Computed change in volume per atom, maximum atomic spin moment and distance to the site's neighbours of point defects in crystals that contain cadmium

The table below lists change in volume per atom, maximum atomic spin moment and distance to the site's neighbours for 11 point defects in crystals that contain cadmium, all calculated with r2SCAN+rVV10 in the unnamed code.

| crystal | crystal structure | defect | change in volume (%) | max. spin moment of an atom (μB) | mean distance to neighbours (Å) |
|---|---|---|---|---|---|
| TaGaCd2P4 | Pmm2 | Ge-doped, cell of 32 atoms | 0.168 | 0.1 | 2.63 |
| Cd2SnO4 | Pbam | Al-doped, cell of 28 atoms | −2.763 | 0.2 | 1.95 |
| CdSiP2 | I-42d | Bi-doped, cell of 40 atoms | 1.249 | 0.2 | 2.76 |
| Cd2Si2As3P | C2 | Ge-doped, cell of 32 atoms | 0.986 | 0.2 | 2.49 |
| CdSiN2 | Pna2_1 | C-doped, cell of 32 atoms | 0.951 | 0.4 | 1.84 |
| Mg3Zn2CdO6 | P31m | Cu-doped, cell of 36 atoms | −0.110 | 0.6 | 1.96 |
| InCd2AgS4 | I-42m | Ti-doped, cell of 40 atoms | −0.736 | 0.7 | 2.35 |
| Cd2TeSe | P-4m2 | V-doped, cell of 32 atoms | −0.942 | 2.4 | 2.63 |
| CdTe | wurtzite | Fe-doped, cell of 36 atoms | −1.179 | 3.4 | 2.65 |
| CdS | zinc blende | Cr-doped, cell of 32 atoms | −1.091 | 3.5 | 2.40 |
| CdSe | wurtzite | Mn-doped, cell of 36 atoms | −0.728 | 4.4 | 2.54 |

Of all the crystals listed, Bi-doped CdSiP2 has the largest distance to the site's neighbours (2.76 Å) and C-doped CdSiN2 the smallest (1.84 Å). There is no obvious pattern connecting distance to the site's neighbours with change in volume per atom in the table. If we split the table, the 3 crystals that contain phosphorus come to 2.63 Å on average for distance to the site's neighbours, and the remaining ones to 2.29 Å.